Calculated static permittivity and maximum zone-centre phonon frequency without LO shift for crystals that contain barium

PBEsol calculations in Quantum ESPRESSO 7.5 supplied the static permittivity and maximum zone-centre phonon frequency without LO shift of the 12 crystals that contain barium in the following table.

| crystal | static relative permittivity | max. phonon at Γ, no LO shift (cm⁻¹) |
|---|---|---|
| Ba4Te3Se (Pm-3m) | 15.53 | 113.1 |
| BaS (zinc blende) | 6.59 | 193.8 |
| BaSr2S3 (P-3m1) | 12.51 | 255.3 |
| Ba2PbO4 (Pbam) | 17.55 | 497.1 |
| Ba2TiSnO6 (Amm2) | 25.23 | 683.4 |
| Ba2CaTeO6 (I4/m) | 18.33 | 722.4 |
| Ba2ScNbO6 (Amm2) | 33.25 | 731.4 |
| Ba2HfTiO6 (P4mm) | 47.91 | 758.8 |
| Ba2CaWO6 (I4/m) | 26.58 | 818.1 |
| BaH2 (P6_3/mmc) | 20.36 | 955.6 |
| BaC2 (C2/m) | 10.83 | 1864.6 |
| BaC2 (I4/mmm) | 11.77 | 1865.1 |

Whether the maximum zone-centre phonon frequency without LO shift is high or low tells little about the static permittivity of these crystals. Of the crystals in the table, BaC2 (I4/mmm) has the highest maximum zone-centre phonon frequency without LO shift, at 1865.1 cm⁻¹, and Ba4Te3Se the lowest, at 113.1 cm⁻¹.

These results do not indicate which of the crystals can be prepared. Some of them have so far existed only on paper.